**Band gaps of crystals that contain silicon**

Listed below are 11 crystals that contain silicon together with their band gaps, as obtained from calculations with revTPSS in VASP. Structural relaxation had been performed separately, with PBEsol, before the values reported here were computed. Unlike the other columns, the mean atomic mass is derived from the formula alone and not from the calculations.

```
crystal,mean atomic mass (u),band gap (eV)
WSiGe (I4mm),94.85,0.0
NiPtIr2Si4 (Pm),93.82,0.0
Ti2NbVSi4 (Pmmm),43.99,0.0
Si7Ge4SnC4 (P3m1),40.87,0.0
Hf2Ti4SiGeO16 (I222),37.71,2.5
Si3SnO8 (P3m1),27.58,3.5
Si2GeN4 (P2_1/m),26.40,3.8
TiSiC2 (P3m1),24.99,0.8
Si3C (P-4m2),24.07,0.0
Si3N4 (P6_3/m),20.04,4.4
Si3CO8 (P3m1),18.69,5.3
```

Separating out the 3 crystals that contain oxygen gives a mean band gap of 3.8 eV for this subset and 1.1 eV for the others. In general, the band gap is smaller where the mean atomic mass is higher. A counterexample is provided by Hf2Ti4SiGeO16 and Si3C. The former has the higher mean atomic mass, 37.71 u as opposed to 24.07 u, but the larger band gap, 2.5 eV as opposed to 0.0 eV.